## Computed formation energy and Fermi velocity of selected crystals that contain lanthanum

This table collects calculated formation energy and Fermi velocity for 6 crystals that contain lanthanum. All values come from r2SCAN calculations carried out in VASP 6.6.1.

```
crystal   structure  formation energy (eV/atom)  mean Fermi velocity (×10⁵ m/s)
LaSc3         Fm-3m                      0.0750                           2.693
Li3La    Cu3Au type                      0.2765                           1.285
LaNi2Si        R-3m                     -0.6749                           4.563
LaGa3    Cu3Au type                     -0.4778                           6.373
La3In    Cu3Au type                     -0.3912                           2.911
LaAg      CsCl type                     -0.2718                           5.345
```

Crystals with a higher formation energy tend to have a lower Fermi velocity, although the relation is not strict. Compared with LaNi2Si, LaGa3 has the higher formation energy (-0.4778 eV/atom against -0.6749 eV/atom) and yet the higher Fermi velocity (6.373 ×10⁵ m/s against 4.563 ×10⁵ m/s). At one end of the range stands Li3La, with a formation energy of 0.2765 eV/atom. At the other stands LaNi2Si, with -0.6749 eV/atom.